**Computed band gap, electron affinity and ionisation energy for films with (100) faces that contain oxygen**

Here are 8 films with (100) faces that contain oxygen, each with its band gap, electron affinity and ionisation energy. The numbers come from calculations with optB86b-vdW, run in VASP. The atomic positions and cells come from an earlier relaxation with PBEsol.

| crystal | crystal structure | film | band gap (eV) | electron affinity (eV) | ionisation energy (eV) |
|---|---|---|---|---|---|
| SrO2(100) | – | 10 Å, O at the surface | 2.197 | 1.991 | 4.188 |
| Sr2SO3(100) | – | 10 Å, S at the surface | 1.801 | 3.495 | 5.296 |
| Sr2SeO3(100) | – | 10 Å, Se at the surface | 1.340 | 3.791 | 5.131 |
| YNbO4(100) | P2_1 | 15.3 Å | 2.549 | 4.414 | 6.964 |
| YVO4(100) | I4_1/amd | 10.7 Å | 2.745 | 4.691 | 7.436 |
| Ga2O3(100) | C2/m | 11.9 Å | 2.283 | 4.928 | 7.211 |
| TiO2(100) | P4_2/mnm | 9.2 Å | 2.429 | 5.441 | 7.871 |
| AlIn2Cu3O6(100) | – | 14 Å, O at the surface | 0.203 | 5.684 | 5.887 |

The band gap spans a range from 0.203 eV for AlIn2Cu3O6(100) to 2.745 eV for YVO4(100). Look down the table, and a pattern appears. A higher ionisation energy generally goes with a larger band gap. The tendency does not hold for AlIn2Cu3O6(100) and SrO2(100). Of the two, AlIn2Cu3O6(100) has the higher ionisation energy, at 5.887 eV compared with 4.188 eV. But its band gap of 0.203 eV is smaller than the 2.197 eV of SrO2(100).